For 13 phosphorus-doped crystals, the substitution energy and maximum gap near the Fermi level were computed at the PBE level in VASP 6.6.1 and are listed here.

| crystal | crystal structure | defect | substitution energy (eV) | max. gap near the Fermi level (eV) |
|---|---|---|---|---|
| Zn2SeS | P6_3mc | P-doped, cell of 32 atoms | 2.08 | 1.322 |
| TiSi4C5 | R3m | P-doped, cell of 40 atoms | 1.40 | 1.203 |
| Zn3Cd3Se2S4 | P3m1 | P-doped, cell of 36 atoms | 2.22 | 0.898 |
| Ti2Pt2SiGe | P-4m2 | P-doped, cell of 24 atoms | 0.67 | 0.869 |
| MgZnO2 | R-3m | P-doped, cell of 32 atoms | 6.71 | 0.820 |
| TaNbO5 | P2_1/m | P-doped, cell of 28 atoms | 6.25 | 0.801 |
| BiSb3Te6 | – | P-doped, sheet, cell of 20 atoms | 1.25 | 0.771 |
| PbTe | rock salt | P-doped, cell of 32 atoms | 1.76 | 0.737 |
| Si7Ge3 | C2 | P-doped, cell of 30 atoms | 0.32 | 0.607 |
| Si | diamond | P-doped, cell of 32 atoms | 0.24 | 0.593 |
| Si3SnC4 | P3m1 | P-doped, cell of 32 atoms | 2.87 | 0.497 |
| Cd4Te3Se | P3m1 | P-doped, cell of 32 atoms | 1.52 | 0.373 |
| PbS | I4/mmm | P-doped, −0.5% biaxial strain in the (001) plane, cell of 32 atoms | 1.80 | 0.263 |

- P-doped MgZnO2 came out with the highest substitution energy, 6.71 eV, while P-doped Si had the lowest substitution energy, 0.24 eV.
- Across the table, the substitution energy gave no clear indication of the maximum gap near the Fermi level.
- The mean substitution energy was 3.67 eV among the 3 crystals that contain zinc and 1.81 eV among the rest.

All defects were treated as neutral. Their energies refer to atoms exchanged with the pure elements.